Calculated effective electron masses of crystals that contain oxygen

We calculated the effective electron masses for 11 crystals that contain oxygen with PBEsol in CP2K 2026.2. The results are given in the table. Before these calculations, the crystal structures had been relaxed with r2SCAN. The mean atomic mass in the table was not a result of the calculations but followed directly from the formula.

| crystal | mean atomic mass (u) | electron mass (mₑ) |
|---|---|---|
| HfZnO3 (R-3) | 58.4 | 0.4 |
| Y12SiO20 (I23) | 42.9 | 3.4 |
| LuYSc2O6 (Imm2) | 45.0 | 0.6 |
| LaAlO3 (P3m1) | 42.8 | 0.5 |
| LaTiAlSnO6 (F-43m) | 42.8 | 1.1 |
| MgSc2GeO6 (P2_1/c) | 28.3 | 1.6 |
| HfCd4SnO8 (P2/m) | 62.5 | 0.2 |
| CaZnC2O6 (R-3) | 22.5 | 1.0 |
| HfZn4SnO8 (P2/m) | 49.1 | 0.2 |
| Sr3HfGeO7 (I4mm) | 52.2 | 0.5 |
| TaNbH2O6 (R3) | 37.2 | 0.6 |

Crystals with a larger effective electron mass mostly had a lower mean atomic mass, though the tendency was not strict. This did not hold for Y12SiO20 and CaZnC2O6. Although the effective electron mass was larger for Y12SiO20 (3.4 mₑ) than for CaZnC2O6 (1.0 mₑ), the mean atomic mass of Y12SiO20 (42.9 u) was higher than that of CaZnC2O6 (22.5 u). Taking only the 4 crystals that contain hafnium, we obtained a mean effective electron mass of 0.3 mₑ, compared with 1.3 mₑ for all others.